Crystals of three elements: mean nearest-neighbour distance, band gap and density

For each of 14 crystals of three elements, the table gives mean nearest-neighbour distance, band gap and density. Values are results of HSE06 calculations carried out with the unnamed code.

| crystal | mean nearest-neighbour distance (Å) | band gap (eV) | density (g/cm³) |
|---|---|---|---|
| SrSiO3 (cubic perovskite) | 1.98 | 4.85 | 5.595 |
| ZnCdO2 (Cm) | 2.03 | 1.61 | 6.249 |
| LiTaO3 (cubic perovskite) | 2.12 | 3.83 | 6.488 |
| ZnSiP2 (I-42d) | 2.29 | 2.00 | 3.379 |
| NiPdGe2 (P2_1/m) | 2.39 | 0.00 | 8.811 |
| ZnCd2O3 (Cmc2_1) | 2.05 | 1.42 | 6.383 |
| LuIn3C3 (P6_3/mmc) | 2.30 | 0.99 | 8.293 |
| KNbO3 (P4mm) | 2.08 | 2.95 | 4.613 |
| La2CuO4 (I4/mmm) | 2.21 | 0.00 | 6.723 |
| CaTiO3 (I4/mcm) | 2.04 | 3.83 | 4.062 |
| RbNbO3 (P4mm) | 2.08 | 3.10 | 4.545 |
| Li2ZrF6 (P-31m) | 2.02 | 9.15 | 3.619 |
| CaTiS3 (I4/mcm) | 2.49 | 0.63 | 3.057 |
| SiGeO4 (F-43m) | 1.62 | 6.31 | 2.440 |

A larger mean nearest-neighbour distance mostly goes with a smaller band gap in this set. The tendency does not hold for LiTaO3 compared with ZnCdO2. With a larger mean nearest-neighbour distance (2.12 Å, against 2.03 Å for ZnCdO2), LiTaO3 has a larger band gap, 3.83 eV against 1.61 eV.